Properties of crystals with the cubic perovskite structure: density and lattice parameter a

This table contains density and lattice parameter a of 11 crystals with the cubic perovskite structure, computed at the CHGNet 0.3.0+D3(BJ) level with the chgnet package. The mean atomic mass is derived from the chemical formula rather than from the calculations.

\begin{tabular}{lrrr}
\hline
crystal & density (g/cm³) & a (Å) & mean atomic mass (u) \\
\hline
CsPbBr3 & 4.56 & 5.9532 & 116 \\
BaZrO3 & 6.06 & 4.2312 & 55 \\
CsCdF3 & 5.42 & 4.5258 & 60 \\
BaSnO3 & 7.01 & 4.1610 & 61 \\
CsPbF3 & 5.73 & 4.8627 & 79 \\
RbMnF3 & 4.20 & 4.2735 & 39 \\
KCdF3 & 3.97 & 4.4334 & 42 \\
RbCdF3 & 4.72 & 4.4743 & 51 \\
CaSiO3 & 4.22 & 3.5748 & 23 \\
KNiF3 & 3.93 & 4.0275 & 31 \\
LaAlO3 & 6.56 & 3.7830 & 43 \\
\hline
\end{tabular}

CsPbBr3 shows the largest lattice parameter a of the table and CaSiO3 the smallest. Crystals with a larger lattice parameter a mostly have a higher mean atomic mass as well.

An exception is seen for KCdF3 and BaSnO3: KCdF3 has the larger lattice parameter a of the two (4.4334 Å against 4.1610 Å), yet its mean atomic mass is lower (42 u against 61 u). A mean lattice parameter a of 5.1139 Å is found for the 3 crystals that contain caesium. For the others, the mean is 4.1198 Å.